### Table: density and volume per atom for crystals of two elements

For 18 crystals of two elements we calculated the density and volume per atom with vdW-DF-cx in VASP, and the results are in the table below. The mean atomic mass is simply derived from the formula, so it does not depend on the calculations.

| crystal | density (g/cm³) | volume per atom (Å³) | mean atomic mass (u) |
|---|---|---|---|
| TiC (WC type) | 4.7 | 10.61 | 29.9 |
| TiO (P4/mmm) | 3.3 | 15.87 | 31.9 |
| ScAl (CsCl type) | 3.2 | 18.88 | 36.0 |
| GeH (P-3m1) | 3.4 | 17.82 | 36.8 |
| KCl (rock salt) | 2.0 | 31.15 | 37.3 |
| SrMg2 (P6_3/mmc) | 2.3 | 32.19 | 45.4 |
| GaP (wurtzite) | 4.1 | 20.22 | 50.3 |
| CsMg3 (Pmm2) | 2.3 | 36.43 | 51.5 |
| BaO2 (I4/mmm) | 5.7 | 16.59 | 56.4 |
| TaF3 (ReO3 type) | 5.8 | 17.15 | 59.5 |
| BeTe (zinc blende) | 5.0 | 22.49 | 68.3 |
| TaS2 (CdI2 type) | 7.2 | 18.81 | 81.7 |
| BaS (rock salt) | 4.3 | 32.41 | 84.7 |
| SnSe2 (CdI2 type) | 5.9 | 25.74 | 92.2 |
| TaSe2 (CdI2 type) | 8.8 | 21.28 | 113.0 |
| CuPt (P4/nmm) | 16.1 | 13.37 | 129.3 |
| In2Au (antifluorite) | 9.9 | 23.78 | 142.2 |
| PtRh (rock salt) | 14.9 | 16.65 | 149.0 |

There is a rough trend that the density is higher where the mean atomic mass is higher. The trend breaks for CsMg3 and TiC. CsMg3 has a mean atomic mass of 51.5 u and TiC one of 29.9 u, yet the density is 2.3 g/cm³ for CsMg3 and 4.7 g/cm³ for TiC, so lower for CsMg3. Although the atoms in CsMg3 are heavier than those in TiC, CsMg3 is less dense because each atom takes up more space: 36.43 Å³ compared with 10.61 Å³. Of all crystals in the table, CuPt has the highest density (16.1 g/cm³) and KCl the lowest density (2.0 g/cm³).